Computed c-axis Drude plasma energy and density for crystals of space group P3m1

Below are 14 crystals of space group P3m1 with their c-axis Drude plasma energy and density. All values were calculated with r2SCAN in the unnamed code.

```
crystal    c-axis Drude plasma energy (eV)  density (g/cm³)
TiCu                                   1.5             6.31
Ti2CuAg                                1.8             6.91
HfTaNb2C2                              3.4            10.86
CuPd2Sb                                4.0             9.74
NbWSiC                                 4.1             9.96
Ta3MoN2                                4.5            14.10
HfTaC                                  4.7            13.79
Ti2VCN2                                4.8             5.53
ZrHfRuN3                               4.9            10.35
Al3NiCu                                5.0             4.83
WMoSiB                                 5.4            10.20
CuAuPd2Sn                              5.5            11.00
TaWC2                                  6.0            12.11
Al2CuAu                                6.6             8.57
```

Al2CuAu has the highest c-axis Drude plasma energy in the table, at 6.6 eV, and TiCu the lowest, at 1.5 eV. Comparing density with c-axis Drude plasma energy across these crystals, I find no recognisable pattern.

Calculations of this kind can't tell us whether all of these crystals can actually be made, and some of them exist only on paper.